## Point defects in crystals that contain tantalum: change in volume per atom, density of states near the Fermi level and distance to the site's neighbours

Using GPAW with r2SCAN, we obtained the change in volume per atom, density of states near the Fermi level and distance to the site's neighbours of 15 point defects in crystals that contain tantalum, listed in the table below.

```
crystal,crystal structure,defect,change in volume (%),DOS within 0.4 eV of the Fermi level (states/eV per atom),mean distance to neighbours (Å)
TaVC2,P4/mmm,25% W,1.3,0.47,2.1934
Ta4SiC3,P6_3/mmc,25% As,0.4,0.34,2.6508
TaV2,cubic Laves,"Hf-doped, cell of 24 atoms",0.9,1.49,3.0218
TiTaNb2C4,P2/m,25% Hf,1.5,0.30,2.2621
TaNbN2,P3m1,16.7% Mo,-0.4,0.23,2.1780
Ti2TaSiC2,P-6m2,25% W,-0.2,0.38,2.1912
ZrTaPb2O6,P4/mmm,16.7% N,-0.4,0.00,2.0744
TaPbS2,P6_3/mmc,25% O,-8.6,0.30,2.2117
Ta2NbRu9,Cmmm,11.1% Pt,0.6,0.94,2.7661
TiTaSi2,R-3m,25% Zr,1.9,0.48,2.6356
TaHg3,Cu3Au type,16.7% Pb,3.6,0.45,3.0851
TaNbC,Cm,16.7% P,4.8,0.37,2.3754
Ta3Al5,Pmmm,20% Sn,4.7,0.53,2.9432
TiTa7Al2C6,P3m1,16.7% N,-0.4,0.35,2.1998
TaIrSi,Pnma,25% Ga,1.5,0.37,2.6256
```

TaHg3 with 16.7% Pb reaches the largest distance to the site's neighbours in the table (3.0851 Å), while ZrTaPb2O6 with 16.7% N has the smallest (2.0744 Å). In most pairs of crystals, the one with the larger distance to the site's neighbours also has the higher density of states near the Fermi level.

An exception appears between Ta4SiC3 with 25% As (distance to the site's neighbours 2.6508 Å, density of states near the Fermi level 0.34 states/eV per atom) and TaVC2 with 25% W (distance to the site's neighbours 2.1934 Å, density of states near the Fermi level 0.47 states/eV per atom). The distance to the site's neighbours is larger for Ta4SiC3 with 25% As, but its density of states near the Fermi level is lower. Crystals that contain carbon (6 in the table) reach a mean distance to the site's neighbours of 2.3121 Å, compared with 2.6157 Å for the rest.